For 17 films with (11-20) faces, the table gives surface energy, band gap, work function and density of states near the Fermi level as calculated with PBE in CP2K 2026.2.

| crystal | crystal structure | film | surface energy (J/m²) | band gap (eV) | work function (eV) | DOS within 0.2 eV of the Fermi level (states/eV per atom) |
|---|---|---|---|---|---|---|
| WC(11-20) | WC type | 4.4 Å | 3.90 | 0.0 | 4.58 | 0.7 |
| Re(11-20) | hcp | 9.7 Å | 3.18 | 0.0 | 4.51 | 0.7 |
| TaN(11-20) | WC type | 13.3 Å | 3.16 | 0.0 | 4.49 | 0.4 |
| HfNbW2C3(11-20) | R3m | 4.7 Å | 2.90 | 0.0 | 3.90 | 0.6 |
| Nb2N(11-20) | P-31m | 7.8 Å | 2.90 | 0.0 | 3.53 | 0.7 |
| Nb3VN4(11-20) | P-6m2 | 7.3 Å | 2.72 | 0.0 | 3.96 | 0.6 |
| TiNbC(11-20) | P3m1 | 4.6 Å | 2.64 | 0.0 | 3.37 | 0.7 |
| ZrWC(11-20) | P3m1 | 6.3 Å | 2.62 | 0.0 | 3.23 | 0.6 |
| TaNb3N4(11-20) | P-6m2 | 4.5 Å | 2.49 | 0.0 | 4.03 | 0.7 |
| TaNbP2(11-20) | P-6m2 | 5.0 Å | 2.33 | 0.0 | 4.54 | 0.9 |
| CuRh(11-20) | WC type | 4.0 Å | 1.89 | 0.0 | 4.47 | 1.4 |
| ZrHf3(11-20) | P-6m2 | 4.8 Å | 1.79 | 0.0 | 3.36 | 1.1 |
| HfTiH4(11-20) | R-3m | 6.6 Å | 1.64 | 0.0 | 3.02 | 0.5 |
| CoPtSi4(11-20) | R-3m | 7.8 Å | 1.38 | 0.0 | 5.08 | 0.4 |
| Lu(11-20) | hcp | 5.3 Å | 1.14 | 0.0 | 2.80 | 1.9 |
| SiGeC(11-20) | P3m1 | 5.0 Å | 0.82 | 0.0 | 4.51 | 0.2 |
| NaSn2As2(11-20) | R-3m | 6.1 Å | 0.57 | 0.0 | 4.26 | 0.9 |

The surface energy ranges from 0.57 J/m² for NaSn2As2(11-20) to 3.90 J/m² for WC(11-20). The work function does not follow the surface energy in any clear way here. For the 3 crystals that contain tungsten, the mean surface energy is 3.14 J/m². For the rest it is 2.05 J/m².